## Crystals of space group R-3m and their calculated net spin moment per atom and band gap

Below are calculated values of the net spin moment per atom and band gap for 9 crystals of space group R-3m, obtained with LDA in FLEUR MaX-R8.1. Before the calculations, the structures were relaxed with a different method, rev-vdW-DF2.

| crystal | net moment per atom (μB) | band gap (eV) |
|---|---|---|
| FeCl2 | 1.333 | 0.000 |
| CoCl2 | 1.000 | 0.000 |
| MnBi2Se4 | 0.714 | 0.357 |
| MnBi2Te4 | 0.714 | 0.248 |
| MnBi2S4 | 0.714 | 0.599 |
| NiI2 | 0.618 | 0.000 |
| FeBi2Se4 | 0.571 | 0.000 |
| NiCl2 | 0.000 | 0.416 |
| CuCl2 | 0.000 | 0.000 |

The net spin moment per atom does not follow the band gap in any evident way here.

Calculated band gaps at the LDA level tend to be smaller than measured ones.